This table collects calculated values for 10 crystals that contain silver. The properties shown are product of resistivity and mean free path and c-axis Drude plasma energy, and every value comes from r2SCAN calculations in the unnamed code.

| crystal | structure | resistivity × mean free path (×10⁻¹⁶ Ω m²) | c-axis Drude plasma energy (eV) |
|---|---|---|---|
| Cu2AgIr | I-4m2 | 16.71 | 2.4 |
| CuAgRu | P3m1 | 7.27 | 4.6 |
| AgPd2Sn | P-6m2 | 13.05 | 4.9 |
| CuAgIrRu | P3m1 | 7.30 | 5.1 |
| Cu3AgPt2 | P3m1 | 8.73 | 5.6 |
| LiAg | WC type | 9.33 | 7.1 |
| InAg5 | R32 | 11.97 | 7.6 |
| InAg2Sn | P4/mmm | 9.49 | 8.0 |
| Zn2CuAg | P4/mmm | 8.21 | 8.7 |
| Al4Ag | I4/m | 7.49 | 10.3 |

The product of resistivity and mean free path spans a range from 7.27 ×10⁻¹⁶ Ω m² for CuAgRu up to 16.71 ×10⁻¹⁶ Ω m² for Cu2AgIr. These are the smallest and largest values in the table. If we compare the product of resistivity and mean free path with the c-axis Drude plasma energy, no clear pattern appears. Knowing one of them here does not tell us much about the other.